**Minimum optical phonon frequency and Young's modulus of crystals of space group F-43m**

The table below lists the minimum optical phonon frequency and Young's modulus of 9 crystals of space group F-43m. All values were calculated with MACE-MPA-0 using MACE 0.3.16.

| crystal | min. optical phonon at Γ (cm⁻¹) | Young's modulus (GPa) |
|---|---|---|
| HfTaZnRe | 116.49 | 118.6 |
| KBaHfNbO6 | 114.15 | 244.8 |
| CaMg4Sc | 92.92 | 57.5 |
| BaSrHfGeO6 | 70.70 | 245.6 |
| MnAgPtPb | 68.81 | 29.1 |
| TiTaNi4 | 56.88 | 240.0 |
| Ta4AlTe4Se4 | 53.82 | 73.3 |
| BaSrTiSnO6 | -65.71 | 233.0 |
| TiTaIr4 | -90.64 | 252.7 |

Among the crystals in the table, HfTaZnRe has the highest minimum optical phonon frequency (116.49 cm⁻¹), and TiTaIr4 has the lowest minimum optical phonon frequency (-90.64 cm⁻¹). In this table the minimum optical phonon frequency and the Young's modulus show no clear relation to each other. Among the crystals, 3 contain titanium. Their mean minimum optical phonon frequency is -33.16 cm⁻¹, against 86.15 cm⁻¹ for the other crystals. In the table of phonon frequencies, a negative value stands for an imaginary frequency. An imaginary frequency means that the structure is not stable in this form. These results do not establish that each crystal can be made. A few of them exist only as entries on paper.